Listed are 8 crystals that contain boron together with their mean nearest-neighbour distance, formation energy and density. The values were calculated in VASP 6.6.1 with PBE. While the other quantities are calculated, the mean atomic mass is fixed by the chemical formula.

```
crystal            mean nearest-neighbour distance (Å)  formation energy (eV/atom)  mean atomic mass (u)  density (g/cm³)
Mg6Al3BS12 (Pm)                                 2.2445                     -1.1733                 28.29            2.308
Sc2AlBP4 (Pm)                                   2.2377                     -0.5641                 31.45            2.667
ScAl2BSb4 (P3m1)                                2.5672                      0.0835                 74.60            4.352
B4As3N (Pmm2)                                   1.8388                      0.0645                 35.25            4.964
In5B2Sb7 (R3m)                                  2.6265                      0.2545                103.43            5.506
Y2GaBBi4 (P3m1)                                 2.7501                      0.1996                136.78            6.540
Mn6Zn2BN (P4/mmm)                               2.0822                     -0.0942                 48.52            6.840
Nb4BPTe2 (P-3m1)                                2.5184                     -0.4762                 83.58            7.621
```

The density ranges from 2.308 g/cm³ for Mg6Al3BS12 to 7.621 g/cm³ for Nb4BPTe2. For most pairs of crystals in the table, the one with the higher mean atomic mass also has the higher density. One departure from this pattern concerns In5B2Sb7 and Mn6Zn2BN. The mean atomic mass of In5B2Sb7 is higher (103.43 u against 48.52 u), while its density is lower (5.506 g/cm³ against 6.840 g/cm³). For In5B2Sb7, the volume per atom is 31.2 Å³, while for Mn6Zn2BN it is 11.8 Å³. This difference accounts for the lower density of In5B2Sb7, despite its heavier atoms. A mean density of 3.109 g/cm³ is found for the 3 entries that contain aluminium, compared with 6.294 g/cm³ for the rest of the table.